For 10 films that contain arsenic, the ionisation energy, minimum direct gap and electron affinity were calculated with WC using GPAW 26.7.0, and the results are collected below. Crystal structures were taken from earlier PBEsol relaxations.

```
crystal,crystal structure,film,ionisation energy (eV),minimum direct gap (eV),electron affinity (eV)
In2AsN(11-20),R3m,5.8 Å,4.7,0.66,4.492
Ga4AsPN2(11-20),–,"7 Å, P at the surface",5.1,0.68,4.443
Ga2AsN(11-20),–,"7 Å, As at the surface",4.9,0.65,4.301
Al2Ga3AsP4(010),Cm,7.8 Å,5.5,1.45,4.298
AlAs(10-10),wurtzite,13.9 Å,5.4,1.56,3.946
Cd2AsCl(11-20),P3m1,4.4 Å,5.6,2.05,3.816
GaIn2As2P(010),Cm,8.3 Å,5.0,1.22,3.780
Ga3SbAsP(010),Imm2,4.1 Å,4.7,0.91,3.752
Ga3As2P(100),Pmn2_1,4.0 Å,5.4,1.81,3.729
AgAsO2(001),C2,6.3 Å,5.2,2.30,2.916
```

Values of minimum direct gap range from 0.65 eV for Ga2AsN(11-20) to 2.30 eV for AgAsO2(001). A larger minimum direct gap mostly goes with a higher ionisation energy, though not in every case. AgAsO2(001) runs against this trend: its minimum direct gap is larger than that of Al2Ga3AsP4(010) (2.30 eV against 1.45 eV), yet its ionisation energy is lower (5.2 eV against 5.5 eV).